Density of states near the Fermi level and defect formation energy of antimony vacancies

This table covers 11 antimony vacancies. For each crystal it gives the density of states near the Fermi level and defect formation energy. The values come from calculations with PBE, run in CP2K 2026.2.

\begin{tabular}{lrrrr}
\hline
crystal & crystal structure & defect & DOS within 0.4 eV of the Fermi level (states/eV per atom) & defect formation energy (eV) \\
\hline
CaZn2Sb2 & P-3m1 & Sb vacancy, cell of 29 atoms & 0.1 & 1.9 \\
Ga4Sb3P & P-43m & Sb vacancy, cell of 31 atoms & 0.2 & 2.4 \\
ScSb & rock salt & Sb vacancy, cell of 31 atoms & 0.3 & 3.0 \\
Ag3Sb & Pmm2 & Sb vacancy, cell of 31 atoms & 0.3 & 0.1 \\
Cu4SbAs & P4mm & Sb vacancy, cell of 23 atoms & 0.3 & 1.3 \\
GaIn2SbAs2 & P-3m1 & Sb vacancy, −0.8\% biaxial strain in the (0001) plane, cell of 23 atoms & 0.4 & 0.0 \\
InAu2BiSb2 & R3m & Sb vacancy (10-fold site), cell of 23 atoms & 0.4 & 0.3 \\
YMgBiSb & P4/nmm & Sb vacancy, cell of 31 atoms & 0.5 & 1.8 \\
NiSb2 & Pnnm & Sb vacancy, cell of 23 atoms & 0.5 & 1.5 \\
BaPtSb & P-6m2 & Sb vacancy, cell of 23 atoms & 0.6 & 2.6 \\
Hf6NiSb2 & P-62m & Sb vacancy, cell of 26 atoms & 0.8 & 3.9 \\
\hline
\end{tabular}

No crystal in the table has a density of states near the Fermi level above that of the Sb vacancy in Hf6NiSb2, which is 0.8 states/eV per atom. None has a density of states near the Fermi level below that of the Sb vacancy in CaZn2Sb2, which is 0.1 states/eV per atom. Knowing the density of states near the Fermi level of a crystal here says little about its defect formation energy.

Every defect is neutral. The pure elements serve as the source and sink of the exchanged atoms.